## Calculated defect formation energy, outward shift of the neighbours, maximum gap near the Fermi level and maximum shift of a host atom of point defects in crystals that contain antimony

This step of the workflow collects the defect formation energy, outward shift of the neighbours, maximum gap near the Fermi level and maximum shift of a host atom of 11 point defects in crystals that contain antimony, each calculated with PBEsol using VASP.

```
crystal,crystal structure,defect,defect formation energy (eV),mean outward shift of neighbours (Å),max. gap near the Fermi level (eV),max. shift of a host atom (Å)
BiSbTe2Se,–,"Te-on-Se antisite (next to 3 Sb), sheet, cell of 20 atoms",0.18,0.0,0.671,0.04
Li6SbAsO8,P2,"Li vacancy (site 3 of 6), cell of 31 atoms",5.06,0.1,3.062,0.08
Cs2SbCl6,I4_1/amd,"Cs vacancy, cell of 35 atoms",3.98,0.1,2.903,0.11
BiSb3Te6,–,"Sb-on-Te antisite (site 2 of 6), sheet, cell of 20 atoms",0.88,-0.1,0.603,0.12
Al7Sb3As4,R3m,"As-on-Sb antisite (site 3 of 3), cell of 42 atoms",-0.78,-0.1,0.543,0.15
Al4SbAs2P,Pmm2,"Sb-on-P antisite, cell of 32 atoms",1.14,0.2,0.549,0.21
Na2LiSbO4,P-6m2,"Li-on-Na antisite, −1% biaxial strain in the (0001) plane, cell of 32 atoms",-0.34,-0.2,0.270,0.22
NaSbO2,C2/c,"O vacancy, cell of 31 atoms",3.75,-0.1,0.691,0.26
InAlSb2,P-4m2,"Al-on-Sb antisite, cell of 32 atoms",2.08,-0.1,0.351,0.26
Al2InSb3,Imm2,"In vacancy, cell of 29 atoms",2.41,-0.4,0.661,0.53
Sb2Te2S,–,"Sb vacancy (3-fold site), sheet, cell of 34 atoms",1.43,0.6,0.895,0.61
```

For these crystals, the maximum gap near the Fermi level does not follow the maximum shift of a host atom in any clear way. Defect energies in this workflow are for neutral defects, where atoms are exchanged with the pure elements.